### Survey of formation energy and mean nearest-neighbour distance in crystals that contain iridium

This table collects the formation energy and mean nearest-neighbour distance of 8 crystals that contain iridium. The values come from MACE-MPA-0 calculations carried out in MACE 0.3.16. The mean atomic mass is not a computed result. It follows from the chemical formula.

```
crystal         structure  formation energy (eV/atom)  mean atomic mass (u)  mean nearest-neighbour distance (Å)
Ti4CoNi2IrSi4          Pm                     -0.8818                 56.03                                 2.42
Al5Ni2Pt2Ir            Cm                     -0.7732                 83.47                                 2.51
RbIrS2               R-3m                     -0.4037                 85.45                                 2.60
NiPt2IrSi4             Pm                     -0.6591                 94.18                                 2.38
NiIr                 P3m1                      0.0684                125.46                                 2.55
Pd3Ir              P2_1/m                      0.0958                127.87                                 2.71
Rh2Ir           CdI2 type                     -0.0090                132.68                                 2.71
AgIr3          Cu3Au type                      0.4807                171.13                                 2.76
```

A higher formation energy generally goes with a larger mean nearest-neighbour distance. The trend does not hold for NiPt2IrSi4 against Ti4CoNi2IrSi4. Although NiPt2IrSi4 has a higher formation energy, -0.6591 eV/atom compared with -0.8818 eV/atom, its mean nearest-neighbour distance of 2.38 Å is smaller than the 2.42 Å of Ti4CoNi2IrSi4. AgIr3 shows the largest mean nearest-neighbour distance of the set, 2.76 Å, and NiPt2IrSi4 the smallest, 2.38 Å.

It should be kept in mind that such calculations do not establish whether these crystals can all be made. Some exist only on paper.